Computed volume per atom and density of crystals that contain carbon

What you see in the table are the volume per atom and density of 18 crystals that contain carbon, calculated with PBE using VASP 6.6.1. Unlike the other columns, the mean atomic mass is fixed by the formula alone.

| crystal | volume per atom (Å³) | mean atomic mass (u) | density (g/cm³) |
|---|---|---|---|
| Ta2C (CdI2 type) | 14.0 | 125 | 14.80 |
| Ru2C (P4/mmm) | 11.7 | 71 | 10.14 |
| TaMo2C3 (I4mm) | 13.0 | 68 | 8.71 |
| Er3RuC (P4/mmm) | 25.2 | 123 | 8.12 |
| W2MoC4 (I4/mmm) | 15.0 | 73 | 8.10 |
| WSi2C3 (R-3m) | 10.3 | 46 | 7.43 |
| PrBiC (P4/mmm) | 28.4 | 121 | 7.05 |
| NbCrC3 (P-6m2) | 9.9 | 36 | 6.04 |
| YPtC2N2 (Immm) | 16.5 | 56 | 5.63 |
| CaSbC (P4/nmm) | 20.2 | 58 | 4.76 |
| Ti2CCl2 (I4/mmm) | 16.4 | 36 | 3.62 |
| Si3C (Cmmm) | 12.3 | 24 | 3.26 |
| Si3C (P6/mmm) | 12.6 | 24 | 3.17 |
| SiC (Ibam) | 10.9 | 20 | 3.05 |
| BeC (P-1) | 6.7 | 11 | 2.60 |
| LiBC3 (cubic perovskite) | 8.0 | 11 | 2.22 |
| Be4C (I422) | 7.5 | 10 | 2.13 |
| Ca2Mg3C2 (C2/m) | 23.0 | 25 | 1.83 |

Roughly speaking, the crystals that have the larger volume per atom are also the ones with the higher mean atomic mass, though there are exceptions. One pair that breaks the pattern is Ca2Mg3C2 and Ru2C. The volume per atom of Ca2Mg3C2 is 23.0 Å³ and that of Ru2C is 11.7 Å³, yet the mean atomic mass of Ca2Mg3C2, 25 u, is lower than the 71 u of Ru2C. If you scan the volume per atom column, the top value belongs to PrBiC with 28.4 Å³ and the bottom value to BeC with 6.7 Å³.